**Comparing electron affinity, minimum direct gap and ionisation energy across films with (110) faces**

In this section we compare 9 films with (110) faces. With LDA in SIESTA, we calculate their electron affinity, minimum direct gap and ionisation energy, which the table lists. We first relax all structures with PBEsol and then carry out the calculations on them.

\begin{tabular}{lrrrrr}
\hline
crystal & crystal structure & film & electron affinity (eV) & minimum direct gap (eV) & ionisation energy (eV) \\
\hline
SiO2(110) & rutile & 8.9 Å & 4.613 & 3.43 & 8.04 \\
HfTiO4(110) & I4\_1/amd & 9.5 Å & 4.548 & 3.10 & 7.65 \\
GaAlN2(110) & P4/mmm & 6.2 Å & 4.334 & 1.14 & 4.63 \\
BeTe(110) & zinc blende & 7.9 Å & 3.718 & 2.69 & 5.57 \\
Pb2SeS(110) & P4/mmm & 6.0 Å & 3.362 & 1.29 & 4.65 \\
MgF2(110) & rutile & 9.8 Å & 3.307 & 5.68 & 8.97 \\
ZrHfO4(110) & I4\_1/a & 5.4 Å & 2.702 & 2.82 & 5.52 \\
Y2Si2O7(110) & C2/m & 10.7 Å & 2.232 & 4.29 & 6.52 \\
C(110) & diamond & 5.0 Å, H-capped & 0.821 & 3.02 & 3.84 \\
\hline
\end{tabular}

Most crystals follow one pattern here: the higher the ionisation energy, the larger the minimum direct gap. The trend breaks for BeTe(110) and C(110). Although the ionisation energy of BeTe(110) is higher (5.57 eV, compared with 3.84 eV for C(110)), the minimum direct gap of BeTe(110) is smaller (2.69 eV, compared with 3.02 eV). At 5.68 eV, the minimum direct gap of MgF2(110) is the largest minimum direct gap in the table. The smallest minimum direct gap belongs to GaAlN2(110), with 1.14 eV.